Computed outward shift of the neighbours and maximum shift of a host atom of point defects in crystals that contain bismuth

I calculated the outward shift of the neighbours and maximum shift of a host atom of 8 point defects in crystals that contain bismuth with MACE-MPA-0, using MACE 0.3.16, and collected the results in the following table.

| crystal | crystal structure | defect | mean outward shift of neighbours (Å) | max. shift of a host atom (Å) |
|---|---|---|---|---|
| LuNiBi | half-Heusler | Bi vacancy, cell of 23 atoms | 0.087 | 0.089 |
| Bi2SeO2 | I4/mmm | Se vacancy, cell of 24 atoms | -0.001 | 0.099 |
| GeBi2Te4 | – | Te vacancy (next to 3 Bi and 3 Ge), sheet, cell of 27 atoms | -0.062 | 0.226 |
| BiSb3Te2Se4 | – | Sb vacancy (site 1 of 3), sheet, cell of 19 atoms | -0.001 | 0.233 |
| YbMg2Bi2 | P-3m1 | Bi vacancy, −1.2% biaxial strain in the (0001) plane, cell of 29 atoms | -0.144 | 0.348 |
| Li2BiAsO6 | R3 | Li-on-As antisite, cell of 40 atoms | 0.196 | 0.379 |
| Al4Bi2O9 | Pbam | O vacancy (site 3 of 4), cell of 29 atoms | -0.045 | 0.474 |
| Ba2TaBiO6 | Pmm2 | Ba vacancy, cell of 29 atoms | 0.238 | 0.594 |

The Ba vacancy in Ba2TaBiO6 came out with the largest maximum shift of a host atom, 0.594 Å, and the Bi vacancy in LuNiBi with the smallest maximum shift of a host atom, 0.089 Å. Within this set of crystals, outward shift of the neighbours and maximum shift of a host atom showed no clear connection. The mean maximum shift of a host atom was 0.387 Å for the 4 crystals that contain oxygen and 0.224 Å for the remaining ones.